In this section I turn to 10 point defects in crystals that contain tantalum. Their substitution energy and density of states near the Fermi level, as listed below, come from calculations with PBE+D3(BJ) that I carried out in VASP.

```
crystal,crystal structure,defect,substitution energy (eV),DOS within 0.4 eV of the Fermi level (states/eV per atom)
Ta2CS2,R-3m,"P-doped, cell of 35 atoms",1.68,0.2
Ta2ZnS4,P-3m1,"Cd-doped, cell of 28 atoms",0.70,0.3
TaWS4,P-6m2,"La-doped, cell of 24 atoms",2.20,0.3
TaMoSe2S2,P-6m2,"Cl-doped, cell of 24 atoms",-0.47,0.3
TaWSe4,P-6m2,"Sc-doped, cell of 24 atoms",-0.67,0.3
TaSnSe2S2,Pm,"P-doped, cell of 24 atoms",1.56,0.3
TaMoS4,P-6m2,"W-doped, +1% biaxial strain in the (0001) plane, cell of 24 atoms",0.15,0.3
TaSnSe4,P-3m1,"I-doped, cell of 24 atoms",0.19,0.4
TaSe2,CdI2 type,"Ti-doped, −3% biaxial strain in the (0001) plane, cell of 27 atoms",-1.00,0.5
Ta2Se,P4/nmm,"Ti-doped, cell of 24 atoms",-1.13,0.5
```

There is a tendency, though not a strict one, for the density of states near the Fermi level to decrease as the substitution energy increases. I note an exception in I-doped TaSnSe4 and Sc-doped TaWSe4. Although I-doped TaSnSe4 has a higher substitution energy (0.19 eV) than Sc-doped TaWSe4 (−0.67 eV), its density of states near the Fermi level of 0.4 states/eV per atom is higher than the 0.3 states/eV per atom found for Sc-doped TaWSe4.

The substitution energy ranges from −1.13 eV for Ti-doped Ta2Se to 2.20 eV for La-doped TaWS4. The mean substitution energy is 0.97 eV for the 6 crystals that contain sulfur and −0.65 eV for all the others. The defect energies here assume that any atom added or removed is exchanged with its pure element. The defects themselves are neutral.